I ran revPBE calculations in GPAW for 10 crystals of space group Cm, and the table collects their mean nearest-neighbour distance and lattice parameter b.

```json
[
  {"crystal": "HfCd2SiO6", "mean nearest-neighbour distance (Å)": 1.98, "b (Å)": 3.142},
  {"crystal": "AlIn3N4", "mean nearest-neighbour distance (Å)": 2.05, "b (Å)": 3.469},
  {"crystal": "Al8As7P", "mean nearest-neighbour distance (Å)": 2.47, "b (Å)": 4.058},
  {"crystal": "Al6Ga2As7P", "mean nearest-neighbour distance (Å)": 2.47, "b (Å)": 4.067},
  {"crystal": "Al5Ga3As7P", "mean nearest-neighbour distance (Å)": 2.47, "b (Å)": 4.070},
  {"crystal": "Al2Ga6As7P", "mean nearest-neighbour distance (Å)": 2.48, "b (Å)": 4.080},
  {"crystal": "Ga8As7P", "mean nearest-neighbour distance (Å)": 2.49, "b (Å)": 4.087},
  {"crystal": "AlIn2AsP2", "mean nearest-neighbour distance (Å)": 2.50, "b (Å)": 4.176},
  {"crystal": "AlGaIn4As2P4", "mean nearest-neighbour distance (Å)": 2.50, "b (Å)": 4.181},
  {"crystal": "GaIn2AsP2", "mean nearest-neighbour distance (Å)": 2.51, "b (Å)": 4.188}
]
```

Where the lattice parameter b is larger, the mean nearest-neighbour distance is usually larger too. The largest mean nearest-neighbour distance in the table belongs to GaIn2AsP2 (2.51 Å), the smallest to HfCd2SiO6 (1.98 Å).